For 19 crystals of two elements, we calculated the maximum atomic spin moment and density of states near the Fermi level with PBEsol, using FLEUR MaX-R8.1. The results are given below. The calculations start from structures previously relaxed with PBE.

| crystal | structure | max. spin moment of an atom (μB) | DOS within 0.2 eV of the Fermi level (states/eV per atom) |
|---|---|---|---|
| Ni3Pt | P2/m | 0.73 | 1.44 |
| NiPt | P3m1 | 0.86 | 1.60 |
| MnSi | P2_13 | 0.96 | 0.67 |
| ScCo2 | cubic Laves | 1.07 | 1.22 |
| TiCo3 | Cu3Au type | 1.10 | 1.16 |
| FeB | Pnma | 1.25 | 0.80 |
| MoO2 | rutile | 1.40 | 0.45 |
| Co2Cu | C2/m | 1.63 | 0.89 |
| Mn2Ru3 | Immm | 1.70 | 1.19 |
| Co3Cu | I4/mmm | 1.77 | 1.30 |
| VAu4 | I4/m | 1.86 | 0.98 |
| CoRh | R-3m | 1.91 | 1.50 |
| CoPt | R-3m | 1.94 | 1.10 |
| Co3Pd2 | R-3m | 1.98 | 1.03 |
| FeCo | Cmme | 2.55 | 1.07 |
| FeCo | Imma | 2.70 | 0.70 |
| FeNi6 | C2/m | 2.72 | 1.29 |
| FePt2 | I4/mmm | 3.01 | 0.72 |
| FePt3 | Cu3Au type | 3.27 | 1.13 |

No systematic trend connects the maximum atomic spin moment with the density of states near the Fermi level in the table. Of the crystals in the table, FePt3 has the largest maximum atomic spin moment (3.27 μB) and Ni3Pt the smallest maximum atomic spin moment (0.73 μB).